Here we have 10 point defects in crystals that contain arsenic, and the table gives their change in volume per atom and distance to the site's neighbours as we calculate them with PBE in GPAW 26.7.0.

```
crystal	crystal structure	defect	change in volume (%)	mean distance to neighbours (Å)
In2AsP	P3m1	Ge-doped, cell of 36 atoms	-0.7	2.51
Ga3InAs4	R3m	Fe-doped, cell of 32 atoms	-0.7	2.43
Ga3Sb2As	P3m1	Ge-doped, cell of 24 atoms	-0.1	2.51
GaAlAs2	R3m	Si-doped, cell of 28 atoms	-0.1	2.44
In6SbAs4P	R3	Ge-doped, cell of 24 atoms	0.1	2.64
AlInAsP	P3m1	Ge-doped, cell of 36 atoms	0.5	2.51
GaAs	I-4m2	12.5% Si, −2% biaxial strain in the (001) plane	0.7	2.45
Ga4CdAs4Se	R3m	Ge-doped, cell of 30 atoms	1.1	2.54
Ga2SbAs	P-4m2	In-doped, cell of 32 atoms	1.2	2.73
Al2GaIn2As5	R3m	Se-doped, cell of 30 atoms	1.3	2.68
```

If we scan the distance to the site's neighbours column, In-doped Ga2SbAs comes out on top and Fe-doped Ga3InAs4 ends up at the bottom. When the change in volume per atom goes up, the distance to the site's neighbours mostly goes up with it. Take Si-doped GaAlAs2 and Ge-doped In2AsP. The change in volume per atom of Si-doped GaAlAs2 is larger, −0.1 % against −0.7 %, but its distance to the site's neighbours, 2.44 Å, is smaller than that of Ge-doped In2AsP, 2.51 Å.